Calculated values of mean nearest-neighbour distance and maximum zone-centre phonon frequency without LO shift for crystals of space group Pmmm

We calculate the mean nearest-neighbour distance and maximum zone-centre phonon frequency without LO shift of 12 crystals of space group Pmmm with SevenNet-l3i5 in SevenNet, and the table below gives the results.

```
crystal	mean nearest-neighbour distance (Å)	max. phonon at Γ, no LO shift (cm⁻¹)
Zn4Cu2AuRh	2.6247	205.2
NiPdPt2	2.6961	215.4
Pd3Pt3Si2	2.7229	234.6
Zn2Cd2TeS3	2.6613	248.9
CoNiIrMo	2.5884	252.8
Fe2CoCu	2.4985	257.3
In2Pt10SeC	2.5167	264.6
ScZrVMn	2.8082	269.5
Ni7PdPtRu3	2.5385	281.7
Fe6Co5Pd	2.4675	322.5
Ir2RuWO8	2.0019	731.8
KNaNbBiO6	2.1958	751.4
```

The mean nearest-neighbour distance tends to fall as the maximum zone-centre phonon frequency without LO shift rises: where the maximum zone-centre phonon frequency without LO shift is higher, the mean nearest-neighbour distance is mostly smaller. ScZrVMn and Zn4Cu2AuRh go against this tendency. The maximum zone-centre phonon frequency without LO shift of ScZrVMn is higher (269.5 cm⁻¹ against 205.2 cm⁻¹), yet its mean nearest-neighbour distance is larger (2.8082 Å against 2.6247 Å). The maximum zone-centre phonon frequency without LO shift ranges from 205.2 cm⁻¹ for Zn4Cu2AuRh to 751.4 cm⁻¹ for KNaNbBiO6.